Here are 9 point defects in crystals that contain oxygen with their gap between filled and empty levels and maximum atomic spin moment. None of these numbers were measured. They come from GAM calculations run in VASP 6.6.1. A separate method, r2SCAN, was used earlier to relax the crystal structures.

| crystal | crystal structure | defect | gap between filled and empty levels (eV) | max. spin moment of an atom (μB) |
|---|---|---|---|---|
| WSnO5 | C2 | In-doped, cell of 28 atoms | 0.177 | 0.7 |
| Sc3Al3WO12 | R3 | O interstitial, cell of 39 atoms | 0.000 | 0.7 |
| YTaO4 | P2/c | Mo-doped, cell of 24 atoms | 0.423 | 0.8 |
| Ga4CdO7 | C2/c | Ni-doped, cell of 24 atoms | 0.592 | 1.8 |
| TiVO3 | R3c | O vacancy, cell of 39 atoms | 0.355 | 2.3 |
| Ta2VO6 | P4_2/mnm | Nb-doped, cell of 36 atoms | 0.000 | 2.5 |
| GeO2 | Pbcn | Co-doped, cell of 24 atoms | 0.192 | 3.0 |
| MnNiHO3 | Cmc2_1 | Mn vacancy, cell of 23 atoms | 0.111 | 3.0 |
| Bi2SeO2 | I4/mmm | 3.85% Ru | 0.259 | 3.4 |

The maximum atomic spin moment and the gap between filled and empty levels show no clear link in this table.